# Computed change in volume per atom and distance to the site's neighbours, point defects in crystals that contain indium

The table below lists the change in volume per atom and distance to the site's neighbours of 7 point defects in crystals that contain indium, which we calculate with PBEsol in VASP 6.6.1.

```
crystal     crystal structure                      defect  change in volume (%)  mean distance to neighbours (Å)
InAu3                    Pmmn                      25% Ga                 -1.61                           2.8887
AlInSbAs                   Pm  Sn-doped, cell of 32 atoms                  1.89                           2.7742
GaInN2                   P3m1                       25% O                  1.75                           2.1545
ScAl2InO6               P-3m1  Ge-doped, cell of 30 atoms                  2.14                           1.9440
GaInTe2                I4/mcm  Sn-doped, cell of 32 atoms                  1.07                           2.8875
Ga2InSbAs2               P3m1                    12.5% Cd                  1.06                           2.6805
In7Pt3                  Im-3m                    7.14% Ga                 -1.54                           2.8173
```

- For change in volume per atom, the values run between -1.61 % for InAu3 with 25% Ga and 2.14 % for Ge-doped ScAl2InO6.
- The table shows a tendency for distance to the site's neighbours to fall where change in volume per atom rises.
- Compare Sn-doped AlInSbAs with GaInN2 with 25% O: Sn-doped AlInSbAs has the larger change in volume per atom, 1.89 % against 1.75 %, while its distance to the site's neighbours of 2.7742 Å is larger than the 2.1545 Å of GaInN2 with 25% O.